We calculate the band gaps of 6 crystals of space group P3m1 that contain selenium. We use rSCAN and run the calculations in VASP. The table below shows the results. Before these calculations we relax all structures with PBEsol. The formula fixes the mean atomic mass. The calculations do not produce it.

```
crystal      band gap (eV)  mean atomic mass (u)
MgCdSe2                1.9                 73.66
ZnHgSeS                0.3                 94.25
Ge2SnSe3               0.2                 83.48
Be2Cd4Se3S3            1.5                 66.73
ZnCd2Se3               1.1                 87.85
MgCdSeS                2.0                 61.94
```

Crystals with a higher mean atomic mass mostly have a smaller band gap. An exception is MgCdSe2 against Be2Cd4Se3S3. Its mean atomic mass is higher (73.66 u against 66.73 u), yet its band gap is larger (1.9 eV against 1.5 eV). The band gap ranges from 0.2 eV for Ge2SnSe3 to 2.0 eV for MgCdSeS.